**Values of ionisation energy, minimum direct gap and electron affinity across films that contain oxygen**

Below are calculated ionisation energy, minimum direct gap and electron affinity for 7 films that contain oxygen. The method throughout is BLYP, and the code is VASP. Before these calculations, all structures had been relaxed with PBE.

| crystal | crystal structure | film | ionisation energy (eV) | minimum direct gap (eV) | electron affinity (eV) |
|---|---|---|---|---|---|
| CO2(001) | P4_12_12 | 9.9 Å | 9.1 | 5.7 | 3.528 |
| AgReO4(001) | I4_1/a | 14.5 Å | 7.3 | 2.4 | 4.952 |
| SiO2(100) | P4_12_12 | 7.6 Å | 7.9 | 5.7 | 2.232 |
| HfGeO4(100) | Cmmm | 6.6 Å | 7.9 | 1.6 | 6.285 |
| In2Ge2O7(110) | C2/m | 15.9 Å | 7.3 | 1.6 | 5.798 |
| ZrO2(100) | Pca2_1 | 10.6 Å | 7.0 | 3.7 | 3.210 |
| MgZnO2(11-20) | P3m1 | 8.2 Å | 5.6 | 2.2 | 3.445 |

The electron affinity and the minimum direct gap mostly move in opposite directions here, with a few crystals out of step. Take CO2(001) (electron affinity 3.528 eV, minimum direct gap 5.7 eV) and ZrO2(100) (electron affinity 3.210 eV, minimum direct gap 3.7 eV). The first has the larger electron affinity, but its minimum direct gap is larger, which goes against the trend.